## Formation energy, elastic constant C12 and elastic constant C11 of crystals of space group P4/mmm

This table holds calculated formation energy, elastic constant C12 and elastic constant C11 for 10 crystals of space group P4/mmm. The method was r2SCAN, and the program was VASP 6.6.1.

```
crystal  formation energy (eV/atom)  C12 (GPa)  C11 (GPa)
GeSnSe2                     -0.2450       55.6      105.5
GeSnTe2                     -0.0981       51.5       90.1
Zr3Pd5                      -0.7778      159.0      202.8
NbRu                        -0.2375      205.5      346.9
CaCdO2                      -2.2705       90.2      221.7
HgPd                        -0.1970       99.8      168.7
HgPt                         0.0224      115.5      226.8
GeSnS2                      -0.2256       64.3      104.5
NiSi                        -0.2581      140.3      287.6
TaPt                        -0.6857      109.4      497.4
```

A higher elastic constant C11 tends to go with a higher elastic constant C12, though not without exceptions. The tendency fails for TaPt and Zr3Pd5: elastic constant C11 497.4 GPa against 202.8 GPa, elastic constant C12 109.4 GPa against 159.0 GPa. The crystal with the higher elastic constant C11, TaPt, has the lower elastic constant C12. For GeSnS2 104.5 GPa, GeSnSe2 105.5 GPa, GeSnTe2 90.1 GPa, which differ only in one element from the same group, the elastic constant C11 follows no single direction.